# Table of lattice parameter b, density, maximum zone-centre phonon frequency without LO shift and minimum direct gap for crystals of space group P2/c

The table lists the lattice parameter b, density, maximum zone-centre phonon frequency without LO shift and minimum direct gap of 8 crystals of space group P2/c, all calculated with PBE in the unnamed code.

| crystal | b (Å) | density (g/cm³) | max. phonon at Γ, no LO shift (cm⁻¹) | minimum direct gap (eV) |
|---|---|---|---|---|
| ZrHfO4 | 5.693 | 6.4 | 766.8 | 4.19 |
| TaInO4 | 5.876 | 8.0 | 779.5 | 3.73 |
| ZrGeO4 | 5.503 | 5.0 | 805.5 | 3.44 |
| LuTaO4 | 5.772 | 9.1 | 789.9 | 4.43 |
| KSbSe2 | 6.630 | 3.8 | 211.2 | 1.28 |
| ZrSiO4 | 5.380 | 4.4 | 890.4 | 3.82 |
| ZrTiO4 | 5.532 | 4.3 | 780.0 | 2.83 |
| YTaO4 | 5.536 | 7.3 | 786.0 | 4.44 |

Sorting the table by maximum zone-centre phonon frequency without LO shift shows the lattice parameter b decreasing for the most part. The tendency fails for LuTaO4 relative to ZrTiO4: the maximum zone-centre phonon frequency without LO shift is higher for LuTaO4 (789.9 cm⁻¹, as against 780.0 cm⁻¹), whereas the lattice parameter b is larger (5.772 Å, as against 5.532 Å).